Films with (11-20) faces, calculated surface energy and band gap

The table lists the surface energy and band gap of 12 films with (11-20) faces, calculated with PBE in Quantum ESPRESSO 7.5.

```
crystal             crystal structure   film  surface energy (J/m²)  band gap (eV)
InCuSeS(11-20)                    R3m  4.0 Å                    0.2           1.39
K2BrCl(11-20)                    R-3m  9.2 Å                    0.2           3.99
Na3Ag2Cl5(11-20)                 R-3m  6.1 Å                    0.3           2.45
InAuSb2(11-20)                    R3m  9.0 Å                    0.3           0.00
CdSnP2(11-20)                     R3m  4.2 Å                    0.4           1.35
AlGaPN(11-20)                     R3m  3.5 Å                    0.4           2.40
SrMoGeO6(11-20)                  P312  5.2 Å                    0.4           2.56
Al3Ga2As2P3(11-20)                R3m  7.9 Å                    0.7           1.25
AlCuAg(11-20)                     R3m  5.7 Å                    1.0           0.00
Ti2PN(11-20)                     R-3m  9.5 Å                    1.6           0.00
ZrTiCS(11-20)                     R3m  5.0 Å                    1.9           0.00
TaWN2(11-20)                    P-6m2  5.8 Å                    2.2           0.00
```

For the 3 crystals that contain nitrogen, the surface energy averages 1.4 J/m². The remaining crystals average 0.6 J/m². A higher surface energy tends to accompany a smaller band gap, though not in every case. SrMoGeO6(11-20) and InCuSeS(11-20) are one exception. SrMoGeO6(11-20) has the higher surface energy of the two, 0.4 J/m² compared with 0.2 J/m², while its band gap, 2.56 eV, is larger than that of InCuSeS(11-20), 1.39 eV.